Table of change in volume per atom and distance to the site's neighbours for point defects in crystals that contain indium

Below are 10 point defects in crystals that contain indium with their change in volume per atom and distance to the site's neighbours, all computed with PBE+D3(BJ) using GPAW 26.7.0.

| crystal | crystal structure | defect | change in volume (%) | mean distance to neighbours (Å) |
|---|---|---|---|---|
| In4TeSe2S | P3m1 | N-doped, cell of 32 atoms | -3.0 | 2.1654 |
| Ga3InTe2Se2 | P3m1 | 16.7% Si | -0.7 | 2.6098 |
| Ga6In2Te3Se5 | P3m1 | 5.56% Sn | 0.8 | 2.8234 |
| Ga7InSe8 | Pm | 6.25% Cl | 0.0 | 2.7532 |
| GaInSe2 | R3m | 7.14% Sb | 0.7 | 2.7581 |
| InS | P6_3/mmc | Pb-doped, cell of 32 atoms | 1.4 | 2.7683 |
| GaIn3Se4 | P3m1 | 8.33% Ge | 0.0 | 2.5616 |
| Ga3InSe3S | P3m1 | 16.7% Cl | -1.8 | 2.6480 |
| GaInTeSe | R3m | 14.3% Pb | 1.9 | 2.9735 |
| GaInSeS | P-6m2 | Mg-doped, cell of 32 atoms | -1.3 | 2.5852 |

No crystal in the table exceeds GaInTeSe with 14.3% Pb in distance to the site's neighbours (2.9735 Å), and none falls below N-doped In4TeSe2S (2.1654 Å). Crystals with a larger change in volume per atom tend to have a larger distance to the site's neighbours.

The tendency fails for GaIn3Se4 with 8.33% Ge compared with Ga3InSe3S with 16.7% Cl. Its change in volume per atom is larger (0.0 % against -1.8 %), but its distance to the site's neighbours is smaller (2.5616 Å against 2.6480 Å). Averaged over the 4 crystals that contain sulfur, the distance to the site's neighbours is 2.5417 Å, against 2.7466 Å for the rest.